**Results for point defects in crystals that contain antimony: calculated distance to the site's neighbours, change in volume per atom and substitution energy**

Listed below are the distance to the site's neighbours, change in volume per atom and substitution energy of 11 point defects in crystals that contain antimony, as obtained from calculations at the PBEsol level with VASP.

| crystal | crystal structure | defect | mean distance to neighbours (Å) | change in volume (%) | substitution energy (eV) |
|---|---|---|---|---|---|
| LaSb | rock salt | Ca-doped, cell of 32 atoms | 3.23 | −0.20 | 1.074 |
| Na2Ti2Sb2O | I4/mmm | Li-doped, cell of 35 atoms | 2.78 | −0.24 | −0.209 |
| Cu3SbSe4 | I-42m | Zn-doped, cell of 32 atoms | 2.46 | 1.11 | −0.609 |
| FeSb | Cmcm | P-doped, cell of 32 atoms | 2.34 | −1.91 | −0.408 |
| Li3Sb | P6_3/mmc | Cd-doped, cell of 24 atoms | 2.94 | 0.59 | 1.215 |
| AlInSbAs | R3m | Zn-doped, cell of 28 atoms | 2.56 | −0.52 | 0.753 |
| Na2LiSbO4 | P-6m2 | In-doped, −1% biaxial strain in the (0001) plane, cell of 32 atoms | 2.07 | 2.30 | −0.827 |
| InSb | zinc blende | Mg-doped, cell of 32 atoms | 2.79 | −0.79 | −0.004 |
| Al2Ga3Sb5 | R3m | Cd-doped, cell of 30 atoms | 2.75 | 0.86 | 0.535 |
| In6SbAs5 | P3m1 | S-doped, cell of 36 atoms | 2.68 | 0.26 | −0.244 |
| Al4GaSb2As3 | R3m | Sn-doped, cell of 30 atoms | 2.60 | −0.15 | 1.010 |

Taken across the table, substitution energy and change in volume per atom vary without any evident pattern between them. All defects are taken as neutral. Their energies are given for atoms exchanged with the pure elements.